## Crystals of space group I4/m: elastic constant C13 and Young's modulus

The table lists 14 crystals of space group I4/m with their elastic constant C13 and Young's modulus. All values were calculated with MACE-MPA-0 in MACE.

| crystal | C13 (GPa) | Young's modulus (GPa) |
|---|---|---|
| Ag4Mo | 87.4 | 96.85 |
| Ba4CaO5 | 38.8 | 94.25 |
| Sr2TiIrS6 | 58.1 | 79.14 |
| Na4RuO4 | 29.7 | 62.57 |
| Sr5TeSe4 | 14.4 | 63.75 |
| Ba4SrO5 | 39.6 | 93.07 |
| Mg4CuO5 | 111.3 | 205.09 |
| Pd4Mo | 166.3 | 208.18 |
| NiIr4Si10 | 166.1 | 96.59 |
| ZnCd4O5 | 99.0 | 124.56 |
| Al4Rh | 103.2 | 93.08 |
| Ti5CN4 | 121.7 | 474.95 |
| Mg4CdO5 | 97.3 | 220.52 |
| Na4RhO4 | 30.2 | 51.54 |

Ti5CN4 has the highest Young's modulus in the table, 474.95 GPa. Na4RhO4 has the lowest, 51.54 GPa. In most cases, a crystal with a higher elastic constant C13 also has a higher Young's modulus. This is a tendency, not a law. Mg4CdO5 and NiIr4Si10 are a counterexample. With 166.1 GPa against 97.3 GPa, NiIr4Si10 has the higher elastic constant C13. But its Young's modulus is lower: 96.59 GPa, against 220.52 GPa for Mg4CdO5.